This table contains 14 crystals of space group Pm together with their volume per atom, transverse speed of sound, longitudinal speed of sound and shear modulus. None of the values were taken from elsewhere, since I calculated all of them with PET-OMat-S in UPET.

| crystal | volume per atom (Å³) | transverse speed of sound (km/s) | longitudinal speed of sound (km/s) | shear modulus (GPa) |
|---|---|---|---|---|
| Co3Mo3Si2GeSn | 14.771 | 2.4 | 5.4 | 45 |
| Ni5Pd3Si2Ge6 | 14.443 | 2.4 | 4.9 | 46 |
| Nb3Ru3Si2GeSn | 17.389 | 2.6 | 5.4 | 55 |
| PtRuSiGe | 15.137 | 2.7 | 5.1 | 77 |
| AlGaSbAs | 26.871 | 2.7 | 4.6 | 32 |
| CoPt2IrSi4 | 14.257 | 2.8 | 5.3 | 87 |
| AlGa2As3 | 23.726 | 2.9 | 5.0 | 39 |
| CoNi2PtB4 | 8.719 | 3.1 | 6.3 | 92 |
| Al6Sb2As3P | 25.173 | 3.1 | 5.4 | 35 |
| ScZnAlSnN4 | 13.206 | 3.6 | 6.8 | 64 |
| Al3Ga5C6 | 12.250 | 4.5 | 7.5 | 97 |
| ScAl3Ga4N8 | 11.679 | 4.5 | 8.0 | 94 |
| Si5GeP2N6 | 13.501 | 4.7 | 8.7 | 70 |
| Y3Sc4AlN8 | 12.499 | 4.8 | 8.1 | 114 |

When I compared the shear modulus with the volume per atom, a higher shear modulus was most of the time linked to a smaller volume per atom. I noticed at least one case that does not fit. With 114 GPa, the shear modulus of Y3Sc4AlN8 is higher than the 92 GPa of CoNi2PtB4, but the volume per atom of Y3Sc4AlN8 is larger, at 12.499 Å³ against 8.719 Å³. Nb3Ru3Si2GeSn is another exception: its shear modulus is higher than that of Co3Mo3Si2GeSn (55 GPa against 45 GPa), but its volume per atom is larger (17.389 Å³ against 14.771 Å³). I found the highest shear modulus for Y3Sc4AlN8, at 114 GPa, while the lowest belongs to AlGaSbAs, at 32 GPa.